Sheets that contain tellurium: calculated energy above the bulk and minimum direct gap

We calculated the energy above the bulk and minimum direct gap of 15 sheets that contain tellurium with PBE+D3(BJ) in Quantum ESPRESSO 7.5. The results are collected in the table below.

```
crystal,form,energy above the bulk (J/m²),minimum direct gap (eV)
GaGeTe,single layer,0.32,0.995
InBi2Sb3Te9,single layer,0.48,0.844
Bi4Te4SeS,single layer,0.43,1.250
Sb4Te5Se,2 layers,0.46,0.434
InSb3Te3Se3,single layer,0.44,0.851
Sb4Te4SeS,2 layers,0.46,0.488
CuTe2Cl,single layer,0.44,1.018
InCuTe2,3 layers,0.49,0.253
Bi4Te5Se,2 layers,0.46,0.597
ZnPbTe2,3 layers,0.35,1.102
GaIn5Te2Se4,single layer,0.32,1.082
CdPbTe2,3 layers,0.36,0.937
Al2TeSe,single layer,0.29,1.919
Sb4Te3Se2S,single layer,0.45,0.964
Bi2Sb4Te3Se6,single layer,0.41,1.133
```

In general, the energy above the bulk is lower where the minimum direct gap is larger, although there are exceptions. Bi4Te4SeS and GaGeTe do not follow this tendency. Bi4Te4SeS has the larger minimum direct gap (1.250 eV against 0.995 eV), but its energy above the bulk is higher (0.43 J/m² against 0.32 J/m²).